Mean nearest-neighbour distance and density in a set of crystals of four elements

Here we have calculated the mean nearest-neighbour distance and density for 12 crystals of four elements, using PET-MAD-S 1.6 as the method and UPET 0.3.1 as the program, and collected the results in a table. One column needs no calculation at all: the mean atomic mass comes straight from the formula of each crystal.

```json
[
  {"crystal": "BaHfBiAs", "structure": "R3m", "mean nearest-neighbour distance (Å)": 2.96, "mean atomic mass (u)": 150, "density (g/cm³)": 8.289},
  {"crystal": "HgPbTeS", "structure": "P3m1", "mean nearest-neighbour distance (Å)": 2.77, "mean atomic mass (u)": 142, "density (g/cm³)": 6.711},
  {"crystal": "NaLiGa2Te4", "structure": "I-4", "mean nearest-neighbour distance (Å)": 2.70, "mean atomic mass (u)": 85, "density (g/cm³)": 4.375},
  {"crystal": "ZnCd3Te3Se", "structure": "R3m", "mean nearest-neighbour distance (Å)": 2.69, "mean atomic mass (u)": 108, "density (g/cm³)": 5.633},
  {"crystal": "Ga6Sb4AsP", "structure": "Cm", "mean nearest-neighbour distance (Å)": 2.49, "mean atomic mass (u)": 84, "density (g/cm³)": 5.338},
  {"crystal": "AlIn2P2N", "structure": "P3m1", "mean nearest-neighbour distance (Å)": 2.31, "mean atomic mass (u)": 55, "density (g/cm³)": 4.526},
  {"crystal": "CoNi2PdSi4", "structure": "Pm", "mean nearest-neighbour distance (Å)": 2.29, "mean atomic mass (u)": 49, "density (g/cm³)": 6.552},
  {"crystal": "Ta2GeSnC2", "structure": "P3m1", "mean nearest-neighbour distance (Å)": 2.18, "mean atomic mass (u)": 96, "density (g/cm³)": 9.369},
  {"crystal": "Zr2As3PS12", "structure": "Pm", "mean nearest-neighbour distance (Å)": 2.17, "mean atomic mass (u)": 46, "density (g/cm³)": 2.836},
  {"crystal": "GaAgBrN", "structure": "R3m", "mean nearest-neighbour distance (Å)": 2.16, "mean atomic mass (u)": 68, "density (g/cm³)": 6.533},
  {"crystal": "BaSrLi2H6", "structure": "P4/mmm", "mean nearest-neighbour distance (Å)": 2.09, "mean atomic mass (u)": 24, "density (g/cm³)": 3.429},
  {"crystal": "Al2GaB3N6", "structure": "P31m", "mean nearest-neighbour distance (Å)": 1.65, "mean atomic mass (u)": 20, "density (g/cm³)": 3.993}
]
```

The mean atomic mass and the density generally go up together here: where the mean atomic mass is higher, the density is usually higher too. The comparison of NaLiGa2Te4 with CoNi2PdSi4 goes against the trend. Although NaLiGa2Te4 has the higher mean atomic mass of the two, 85 u rather than 49 u, its density is lower: 4.375 g/cm³ against 6.552 g/cm³.

Why is NaLiGa2Te4 less dense than CoNi2PdSi4 even though its atoms are heavier? Density is the mean atomic mass divided by the volume per atom, and each atom of NaLiGa2Te4 occupies 32.249 Å³, against 12.515 Å³ in CoNi2PdSi4. The larger volume per atom accounts for the lower density. We see the same kind of exception when we compare HgPbTeS with Ta2GeSnC2. The mean atomic mass of HgPbTeS is higher, 142 u rather than 96 u, but its density is lower, with 6.711 g/cm³ for HgPbTeS and 9.369 g/cm³ for Ta2GeSnC2. It may seem surprising that HgPbTeS is less dense than Ta2GeSnC2 when its atoms are heavier. The reason is that its volume per atom, 35.104 Å³, is larger than that of Ta2GeSnC2, 17.052 Å³. Because density is the mean atomic mass divided by this volume, the larger volume lowers the density. Averaged over the 3 crystals that contain phosphorus, the density is 4.233 g/cm³. For all the other crystals, the average is 6.098 g/cm³. Of all the crystals listed, Ta2GeSnC2 has the highest density (9.369 g/cm³) and Zr2As3PS12 the lowest (2.836 g/cm³).